Below are minimum direct gap, heat capacity at 300 K, elastic constant C12 and transverse speed of sound for 8 crystals that contain selenium. The values were computed with LDA, using VASP.

\begin{tabular}{lrrrr}
\hline
crystal & minimum direct gap (eV) & isobaric heat capacity at 300 K (J/(K·mol of atoms)) & C12 (GPa) & transverse speed of sound (km/s) \\
\hline
BaSe (rock salt) & 1.861 & 24.83 & 14.23 & 2.144 \\
SrSe (rock salt) & 2.481 & 24.61 & 15.16 & 2.561 \\
NaYSe2 (R-3m) & 2.580 & 24.45 & 26.57 & 2.488 \\
CaSe (rock salt) & 2.704 & 24.10 & 19.51 & 3.047 \\
CdSe (zinc blende) & 0.418 & 24.01 & 51.95 & 1.685 \\
ZnSe (wurtzite) & 1.302 & 23.67 & 54.99 & 2.336 \\
ZnSe (zinc blende) & 1.259 & 23.66 & 58.90 & 2.388 \\
BeSe (zinc blende) & 4.423 & 19.59 & 56.84 & 3.562 \\
\hline
\end{tabular}

The table shows a tendency toward a higher transverse speed of sound in crystals with a larger minimum direct gap. BaSe and ZnSe (zinc blende) depart from this. The minimum direct gap of BaSe is larger (1.861 eV against 1.259 eV), but its transverse speed of sound is lower (2.144 km/s against 2.388 km/s).